What the table holds is the formation energy, density and minimum direct gap of 10 crystals of space group P-1, and every value comes from a PBEsol calculation run in VASP.

```
crystal       formation energy (eV/atom)  density (g/cm³)  minimum direct gap (eV)
La3CI5                           −1.5002            5.340                     0.27
AlAgPt2F12                       −1.8209            5.890                     1.43
VCdAsO6                          −1.6793            5.300                     1.50
TaVO5                            −2.5955            6.705                     1.80
CaC2                              0.0661            2.292                     2.34
In2PO5                           −1.9554            5.637                     2.49
Li4SnO4                          −1.8980            3.742                     2.57
MgGe2O5                          −2.0541            5.093                     2.69
LiHC2O2                          −1.0951            1.826                     3.22
Ca2MgP2H4O10                     −2.3750            2.983                     5.65
```

Most of the time, the crystal with the larger minimum direct gap is the one with the lower density. Take TaVO5 and La3CI5, though. The minimum direct gap of TaVO5 is larger, 1.80 eV to 0.27 eV, but its density, at 6.705 g/cm³, is higher than the 5.340 g/cm³ of La3CI5.

The 3 crystals that contain carbon have a mean density of 3.153 g/cm³, and the rest a mean of 5.050 g/cm³. If we look down the density column, TaVO5 has the highest density, 6.705 g/cm³, while LiHC2O2 has the lowest density, 1.826 g/cm³. Whether all of these crystals can be made is not something these calculations show, and some are known only on paper.